**Table of minimum direct gaps for crystals that contain carbon**

The minimum direct gaps reported here for 11 crystals that contain carbon are calculated values. I obtained them with HSE03, as implemented in VASP 6.6.1, and list them in the table. Before these calculations, I had relaxed all structures with PBEsol. The mean atomic mass follows from the formula and does not depend on the calculations.

| crystal | structure | minimum direct gap (eV) | mean atomic mass (u) |
|---|---|---|---|
| In2CS | P3m1 | 0.318 | 68.4 |
| Na2Sr2CS | P-6 | 0.427 | 44.2 |
| Si3GeC2 | C222_1 | 0.789 | 30.2 |
| TiC | zinc blende | 0.915 | 29.9 |
| ScAlTeC | R3m | 1.413 | 52.9 |
| SnC | zinc blende | 1.462 | 65.4 |
| SnC | P6_3mc | 1.594 | 65.4 |
| Si5SnC6 | P3m1 | 3.166 | 27.6 |
| KC | Immm | 4.279 | 25.6 |
| SiC | zinc blende | 5.507 | 20.0 |
| CO2 | P3_221 | 8.329 | 14.7 |

At 8.329 eV, the minimum direct gap of CO2 is the largest in the table. The smallest minimum direct gap, 0.318 eV, belongs to In2CS. Crystals with a higher mean atomic mass tend to have a smaller minimum direct gap, although the trend is not strict. An exception is SnC (P6_3mc): its mean atomic mass of 65.4 u is higher than that of Si3GeC2 (30.2 u), but its minimum direct gap is larger, 1.594 eV compared with 0.789 eV. The comparison of SnC (zinc blende) with Na2Sr2CS runs against the tendency too: the mean atomic mass is higher for SnC (zinc blende) (65.4 u) than for Na2Sr2CS (44.2 u), but the minimum direct gap of SnC (zinc blende) (1.462 eV) is larger than the 0.427 eV I calculate for Na2Sr2CS.